### Crystals that contain bismuth: calculated mean nearest-neighbour distance, minimum optical phonon frequency, maximum zone-centre phonon frequency without LO shift and density

The following table summarizes the mean nearest-neighbour distance, minimum optical phonon frequency, maximum zone-centre phonon frequency without LO shift and density of 11 crystals that contain bismuth, as calculated with UPET 0.3.1 at the PET-OMat-S level.

```
crystal             mean nearest-neighbour distance (Å)  min. optical phonon at Γ (cm⁻¹)  max. phonon at Γ, no LO shift (cm⁻¹)  density (g/cm³)
YbBiSb (Amm2)                                    3.1810                            13.56                                   118              9.9
In2Ag2Bi (P3m1)                                  2.9484                            19.41                                   122              8.5
InCuSnBi (P3m1)                                  2.8276                            69.33                                   134              8.1
NiAuSn6Bi2 (P2)                                  2.7873                            36.83                                   161              8.8
Ga2In2Bi3As (Pmm2)                               2.7598                            20.95                                   187              6.5
Ag3Bi2PS6 (P-3m1)                                2.7340                          −246.82                                   261              6.4
Ca3BiP (Pm-3m)                                   2.9375                            30.97                                   344              3.7
LaBi2ClO4 (P4/mmm)                               2.4500                            43.95                                   518              7.4
Th2BiN2 (I4/mmm)                                 2.6242                            54.36                                   538              9.8
AlFeBi2O6 (P4/mmm)                               2.0506                          −186.69                                   716              8.9
TaPb2BiO6 (Fm-3m)                                2.2331                          −201.77                                   793              9.4
```

In most cases, the maximum zone-centre phonon frequency without LO shift is lower where the mean nearest-neighbour distance is larger. Contrary to this tendency, Ca3BiP has a larger mean nearest-neighbour distance than NiAuSn6Bi2 (2.9375 Å against 2.7873 Å), while its maximum zone-centre phonon frequency without LO shift is higher (344 cm⁻¹ against 161 cm⁻¹). Among the crystals considered, YbBiSb has the largest mean nearest-neighbour distance, at 3.1810 Å, while the smallest mean nearest-neighbour distance, 2.0506 Å, is obtained for AlFeBi2O6.

Negative entries in the phonon frequency table are to be read as imaginary frequencies. Where they occur, the structure is not stable in this form.